Point defects in crystals that contain germanium: calculated outward shift of the neighbours and defect formation energy

The table below lists outward shift of the neighbours and defect formation energy for 19 point defects in crystals that contain germanium. All values were calculated with SevenNet-l3i5 in SevenNet.

```
crystal,crystal structure,defect,mean outward shift of neighbours (Å),defect formation energy (eV)
Ge7Sn,Amm2,"Sn-on-Ge antisite (site 5 of 5), cell of 32 atoms",0.143,0.070
Si2GeSn,P-4m2,"Si-on-Sn antisite, cell of 32 atoms",-0.195,-0.348
Ge2SiN4,I-42d,"N vacancy, cell of 27 atoms",-0.142,2.517
Ge,diamond,"Ge vacancy, cell of 31 atoms",-0.417,1.486
Li4GeO4,Cmcm,"O vacancy (site 2 of 2), cell of 35 atoms",0.101,4.447
Zr2SiGeO8,I-4,"O vacancy (next to 1 Ge), cell of 23 atoms",-0.336,3.651
Si5Ge3,R3m,"Ge vacancy (site 1 of 3), cell of 31 atoms",-0.618,2.055
W2Si3Ge,Pm,"Si-on-W antisite (next to 2 Ge and 8 Si), cell of 24 atoms",0.070,3.540
SiGeSn2O8,Cmm2,"Si-on-Ge antisite, cell of 48 atoms",-0.082,-2.432
Ca2Ge2Sn,P4/mbm,"Sn-on-Ca antisite, cell of 30 atoms",0.003,1.840
WSiGe,I4mm,"Ge vacancy, cell of 26 atoms",-0.036,0.774
SiGe7,Amm2,"Ge vacancy (site 2 of 5), cell of 31 atoms",-0.364,1.825
Ti4PdPt3Ge4,P-43m,"Pt vacancy, cell of 23 atoms",-0.163,2.582
HfGeO4,I4_1/a,"O vacancy, cell of 23 atoms",-0.348,3.919
Ga4GeO8,C2/m,"O vacancy (next to 4 Ga), cell of 25 atoms",-0.058,4.622
GeSe2,–,"Se-on-Ge antisite, sheet, cell of 36 atoms",0.085,1.570
Si2Ge3Sn,Imm2,"Ge vacancy (next to 2 Ge and 2 Sn), cell of 29 atoms",-0.369,1.020
Ge3SnSe3S,R3m,"Ge vacancy (next to 3 S and 3 Se), cell of 31 atoms",0.079,0.220
Pt6SiGe2,P-62m,"Ge vacancy, cell of 26 atoms",0.002,1.635
```

We find no clear connection between the defect formation energy and the outward shift of the neighbours in this set.

The defects are neutral, and their energies refer to atoms exchanged with the pure elements.